## Computed minimum direct gap, mean nearest-neighbour distance and formation energy for a set of crystals of space group P3m1

The table below lists the minimum direct gap, mean nearest-neighbour distance and formation energy of 9 crystals of space group P3m1, as calculated with PBEsol in VASP 6.6.1. No calculation is needed for the mean atomic mass, since it follows from the formula alone.

```
crystal     minimum direct gap (eV)  mean atomic mass (u)  mean nearest-neighbour distance (Å)  formation energy (eV/atom)
ZnCd7Te8                      0.652                   117                                 2.78                      -0.368
In6AsP5                       0.264                    77                                 2.55                      -0.197
MgZn2CdSe4                    0.948                    73                                 2.49                      -0.753
Al2Ga4As5P                    0.745                    62                                 2.43                      -0.350
MgZn2Cd3S6                    1.369                    57                                 2.41                      -0.790
BaTiCO                        1.274                    53                                 2.07                      -1.175
MgZn3SeS3                     1.780                    49                                 2.35                      -0.908
Sc3GaIn4N8                    0.848                    48                                 2.08                      -0.727
NaLiSe2                       0.321                    47                                 2.65                      -0.816
```

Among all entries, In6AsP5 shows the highest formation energy and BaTiCO the lowest formation energy, with values of -0.197 eV/atom and -1.175 eV/atom respectively. Across the table, crystals with a higher formation energy mostly have a smaller minimum direct gap, although the link is not strict. Not every pair fits the tendency. The formation energy of Sc3GaIn4N8 (-0.727 eV/atom) is higher than that of NaLiSe2 (-0.816 eV/atom), but the minimum direct gap of Sc3GaIn4N8, 0.848 eV, is larger than the 0.321 eV found for NaLiSe2.